### Screening of crystals that contain gallium: formation energies

Listed below are the formation energies of 9 crystals that contain gallium, as obtained from calculations at the PBE level with SIESTA. The column for mean atomic mass is derived from the chemical formulae rather than from the calculations.

```
crystal,structure,formation energy (eV/atom),mean atomic mass (u)
Al2GaInN4,Pmm2,-0.712,36.8
AlGaNi2,P4/mmm,-0.481,53.5
Ga2TeSe,Fmmm,-0.356,86.5
Al3Ga3BiAs5,P3m1,-0.308,72.8
Ga3In2As5,Imm2,-0.306,81.3
AlGa4Sb2As3,Cm,-0.283,77.4
AlGaIn2Sb4,Pm,-0.126,101.7
GaAg2,P-62m,-0.055,95.2
AlGa7Sb6N2,R3m,0.050,79.6
```

- The highest formation energy in the table belongs to AlGa7Sb6N2, with 0.050 eV/atom. At the other end of the range lies Al2GaInN4, with -0.712 eV/atom.
- Crystals with a higher mean atomic mass tend to have a higher formation energy as well, although the trend is not without exceptions.
- One departure from the trend concerns Ga2TeSe and AlGa4Sb2As3. With 86.5 u against 77.4 u, Ga2TeSe has the higher mean atomic mass, but its formation energy (-0.356 eV/atom) is lower than that of AlGa4Sb2As3 (-0.283 eV/atom).
- Taking separately the 3 crystals that contain antimony, one finds a mean formation energy of -0.120 eV/atom for them and of -0.370 eV/atom for the rest.